A survey of crystals that contain phosphorus: computed minimum direct gap, volume per atom and density

For 13 crystals that contain phosphorus, the minimum direct gap, volume per atom and density listed in the table are results of calculations carried out with Quantum ESPRESSO 7.5 at the LDA level.

| crystal | structure | minimum direct gap (eV) | volume per atom (Å³) | density (g/cm³) |
|---|---|---|---|---|
| BPO4 | I-4 | 7.739 | 10.22 | 2.9 |
| NaPN2 | I-42d | 4.811 | 10.55 | 3.2 |
| AlP | wurtzite | 2.296 | 20.04 | 2.4 |
| Li3P | P6_3/mmc | 1.993 | 13.70 | 1.6 |
| Al2Ga3P5 | Cm | 1.858 | 19.77 | 3.5 |
| AlGa3P4 | P3m1 | 1.421 | 19.70 | 3.8 |
| AlGa3P4 | Cm | 1.383 | 19.68 | 3.8 |
| CsBa2PI2 | P-6m2 | 1.200 | 40.46 | 4.7 |
| AlIn2P3 | P3m1 | 1.170 | 23.05 | 4.2 |
| GaBSbP | P3m1 | 0.882 | 18.51 | 5.2 |
| AlGa3SbP3 | Pmm2 | 0.727 | 21.51 | 4.4 |
| AlIn2As2P | I-4m2 | 0.600 | 24.70 | 4.9 |
| Al2SbP | R3m | 0.436 | 23.99 | 3.6 |

The density spans the range from 1.6 g/cm³ for Li3P to 5.2 g/cm³ for GaBSbP. The data suggest that the minimum direct gap is generally smaller in crystals whose density is higher. A counterexample is provided by CsBa2PI2, whose density is higher than that of Al2SbP (4.7 g/cm³ against 3.6 g/cm³) while its minimum direct gap is larger (1.200 eV against 0.436 eV).